**Calculated mean nearest-neighbour distance, density and minimum direct gap of crystals of space group P-6m2**

Using GPAW 26.7.0 at the LDA level, I obtained the mean nearest-neighbour distance, density and minimum direct gap for 7 crystals of space group P-6m2, as tabulated below. The column of mean atomic masses reflects only the composition given by each formula, not the calculations.

```
crystal,mean nearest-neighbour distance (Å),density (g/cm³),mean atomic mass (u),minimum direct gap (eV)
BaLiP,2.7795,4.06,58.4,0.50
InSe,2.6175,5.81,96.9,0.20
Mg2PCl,2.5573,2.20,28.8,1.07
AlSe,2.4336,3.68,53.0,1.96
LaLuO3,2.2669,6.27,72.4,1.88
GaBAs2,2.1673,4.31,57.6,0.66
MgZnO2,1.9768,4.71,30.4,2.10
```

- As a rule, though not without exceptions, the crystals with a larger minimum direct gap are those whose mean nearest-neighbour distance is smaller.
- An exception is found for AlSe and GaBAs2: the minimum direct gap of AlSe is larger (1.96 eV against 0.66 eV), yet its mean nearest-neighbour distance is larger (2.4336 Å against 2.1673 Å).
- In terms of mean nearest-neighbour distance, BaLiP (2.7795 Å) and MgZnO2 (1.9768 Å) mark the two ends of the set.

The densities from LDA should be read as slightly high, since this method usually gives slightly smaller volumes than measured.